Band gap and effective hole mass of crystals that contain niobium

Using SIESTA 5.4.2 with WC, we calculated the band gap and effective hole mass for 6 crystals that contain niobium. The table shows what came out. The calculations start from structures that had already been relaxed with PBEsol. Unlike the other columns, the mean atomic mass is not calculated here but taken from the formula.

```
crystal,structure,band gap (eV),hole mass (mₑ),mean atomic mass (u)
Ta3NbO10,P1,2.84,3.8,56.84
Ba2ScNbO6,Amm2,1.34,1.6,50.85
LaYNb2O8,C2,3.46,1.8,45.13
NaLiTaNbO6,R3,3.03,2.5,39.98
LiNbS3,R-3,0.86,0.8,39.21
ScNbO4,P-4m2,1.78,1.3,33.64
```

- LaYNb2O8 has the largest band gap here, 3.46 eV, while LiNbS3 has the smallest band gap, 0.86 eV.
- As a rule of thumb for this table, the band gap is larger in crystals whose effective hole mass is larger.
- The tendency does not hold everywhere. Compare Ta3NbO10 and LaYNb2O8: the effective hole mass is 3.8 mₑ for Ta3NbO10 and 1.8 mₑ for LaYNb2O8, while the band gap is 2.84 eV for Ta3NbO10 and 3.46 eV for LaYNb2O8, so the band gap of Ta3NbO10 is smaller.

Calculations of this kind do not show whether all of these crystals can actually be made, and some of them exist only on paper.